Point defects in crystals that contain cobalt: defect formation energy, maximum shift of a host atom and density of states near the Fermi level

The table lists the defect formation energy, maximum shift of a host atom and density of states near the Fermi level of 10 point defects in crystals that contain cobalt. All values were calculated with r2SCAN in the unnamed code.

| crystal | crystal structure | defect | defect formation energy (eV) | max. shift of a host atom (Å) | DOS within 0.4 eV of the Fermi level (states/eV per atom) |
|---|---|---|---|---|---|
| Co2NiSi6 | Immm | Co-on-Ni antisite, cell of 36 atoms | 0.1 | 0.03 | 0.25 |
| Co3Ni2Si10 | R-3m | Si vacancy (site 3 of 5), cell of 44 atoms | 1.6 | 0.04 | 0.27 |
| Co3NiSi8 | Cmmm | Si vacancy (next to 3 Co and 1 Ni), cell of 23 atoms | 2.6 | 0.03 | 0.34 |
| Al3FeCo4 | Im-3m | Co-on-Al antisite, cell of 32 atoms | 0.9 | 0.04 | 0.36 |
| CoAu5Sn6 | P-3m1 | Au vacancy (site 3 of 3), cell of 35 atoms | 1.0 | 0.11 | 0.43 |
| Co9Ge4B2 | I-42m | H interstitial, cell of 31 atoms | 0.1 | 0.15 | 0.48 |
| Fe9CoPt2 | P2/m | Fe vacancy (site 6 of 6), cell of 23 atoms | 1.6 | 0.08 | 0.53 |
| Zr6Co4Si5Ge | Cm | Si interstitial, cell of 49 atoms | 1.3 | 0.49 | 0.65 |
| Sc4Co7Ge6 | Im-3m | Ge vacancy, cell of 33 atoms | 3.5 | 0.21 | 0.68 |
| TaCo6Mo | P-6m2 | Co vacancy (site 2 of 2), cell of 23 atoms | 1.9 | 0.11 | 0.89 |

The density of states near the Fermi level is highest for the Co vacancy in TaCo6Mo and lowest for the Co-on-Ni antisite in Co2NiSi6. The two values are 0.89 states/eV per atom and 0.25 states/eV per atom. A higher density of states near the Fermi level usually goes with a larger maximum shift of a host atom in this table. The trend fails for the Co vacancy in TaCo6Mo against the Si interstitial in Zr6Co4Si5Ge. Density of states near the Fermi level: 0.89 states/eV per atom and 0.65 states/eV per atom. Maximum shift of a host atom: 0.11 Å and 0.49 Å. The maximum shift of a host atom of the Co vacancy in TaCo6Mo is smaller despite the higher density of states near the Fermi level. Among the 3 crystals that contain nickel, the mean density of states near the Fermi level is 0.29 states/eV per atom. Among the others it is 0.57 states/eV per atom. Defect energies here are for neutral defects. Atoms are exchanged with the pure elements.